**Maximum atomic spin moment and formation energy across a set of crystals of three elements**

The table lists 13 crystals of three elements together with their maximum atomic spin moment and formation energy, as calculated with PBE in VASP.

```
crystal,max. spin moment of an atom (μB),formation energy (eV/atom)
MnFeW2 (P4/mmm),1.82,0.14
MnB3C (P2_1/c),0.00,0.08
Mg3Mn3Al7 (P6_3/mmc),1.87,-0.06
Ti13Ta9Ni8 (R3m),0.00,-0.07
Nb6Zn6Co (R-3m),1.19,-0.10
La4ZnCo (F-43m),0.00,-0.17
NiMo12Si3 (Pmmm),0.00,-0.24
V6Ni16Ge7 (Fm-3m),1.17,-0.24
LaFe12B6 (R-3m),2.09,-0.28
MnRhGe (Ima2),3.62,-0.35
SrNi9P5 (P6_3/mmc),0.00,-0.67
La6Ni6P17 (I-43m),0.00,-0.95
Cr3WO8 (Pm),2.59,-1.93
```

Put side by side, the formation energy and maximum atomic spin moment values show no clear pattern.